**Results for films with (110) faces: surface energy and mean nearest-neighbour distance**

Here we have 8 films with (110) faces. Their surface energy and mean nearest-neighbour distance were computed with MACE-MPA-0, using MACE.

```
crystal      crystal structure    film  surface energy (J/m²)  mean nearest-neighbour distance (Å)
CaSO4(110)               F-43m   6.0 Å                   0.18                                1.614
YNbO4(110)                C2/c   9.6 Å                   1.09                                1.960
WMoN(110)               I4_1md   4.5 Å                   2.27                                2.011
ZrHfN2(110)             P4/mmm   9.0 Å                   1.38                                2.214
Ga4Ni3(110)               C2/m  10.9 Å                   1.15                                2.404
NbAs(110)               I4_1md   4.9 Å                   1.42                                2.581
Pt(110)                    fcc   9.7 Å                   2.06                                2.722
HfW(110)             CsCl type   7.0 Å                   2.27                                2.844
```

The surface energy and the mean nearest-neighbour distance tend to go up together: where the surface energy is higher, the mean nearest-neighbour distance is mostly larger as well. The tendency does not hold for WMoN(110) and NbAs(110). The surface energy is 2.27 J/m² for WMoN(110) and 1.42 J/m² for NbAs(110), while the mean nearest-neighbour distance is 2.011 Å and 2.581 Å respectively, so the mean nearest-neighbour distance of WMoN(110) is smaller.